This table covers 16 crystals of space group C2/m. Their Poisson's ratio, volume per atom and density come from EAM calculations run in LAMMPS 22 Jul 2025.

```
crystal	Poisson's ratio	volume per atom (Å³)	density (g/cm³)
Fe7Co	0.306	11.65	8.017
CoCu3	0.315	11.65	8.892
CoNiCu	0.303	11.26	8.906
CoNi2Cu	0.304	11.17	8.914
Al2Cu2Pt	0.358	13.81	9.045
Co2Cu2Ag	0.389	12.87	9.106
Fe9CoPt2	0.325	11.51	11.439
Ta4Co7Ni	0.334	12.98	12.740
Cu2AgPt	0.353	13.66	13.073
NiCu2Pt	0.347	11.71	13.501
W3Mo4	0.298	15.83	14.018
CoCuAu2	0.380	14.38	14.907
CoAgAu2	0.386	15.48	15.038
Ta2W3	0.307	16.60	18.275
TaW4	0.294	16.21	18.778
TaPt5	0.427	15.54	20.594
```

In this table, the Poisson's ratio and the density show no clear relation. Co2Cu2Ag and CoAgAu2 have nearly the same Poisson's ratio, 0.389 and 0.386, but clearly different densities: 9.106 g/cm³ and 15.038 g/cm³.